### Films with (010) faces compared by ionisation energy and minimum direct gap

The table lists the ionisation energy and minimum direct gap of 8 films with (010) faces, calculated with SCAN in GPAW. The structures had been relaxed beforehand with a different method, PBE.

```
crystal          crystal structure    film  ionisation energy (eV)  minimum direct gap (eV)
Ga3Sb2P(010)                  Imm2  12.7 Å                    4.68                      0.5
GaIn2SbAs2(010)               Imm2   6.5 Å                    4.68                      0.7
Al3GaAs3P(010)                  Cm  10.0 Å                    5.58                      1.5
Ga3AsP2(010)                  Imm2  11.8 Å                    5.38                      1.7
AlGa4P5(010)                  Imm2   9.7 Å                    5.74                      1.8
Al2GaAs2P(010)                Imm2  18.0 Å                    5.52                      1.9
Ga3AlAs4(010)                   Cm   4.1 Å                    5.80                      2.1
YF3(010)                      Pnma   6.9 Å                    9.61                      7.8
```

Crystals with a larger minimum direct gap mostly have a higher ionisation energy. Ga3AsP2(010) breaks this tendency: its minimum direct gap is larger than that of Al3GaAs3P(010) (1.7 eV against 1.5 eV), yet its ionisation energy is lower (5.38 eV against 5.58 eV).

The mean minimum direct gap is 1.5 eV among the 5 crystals that contain phosphorus and 3.5 eV among the rest. YF3(010) has the largest minimum direct gap in the table, 7.8 eV. Ga3Sb2P(010) has the smallest minimum direct gap, 0.5 eV.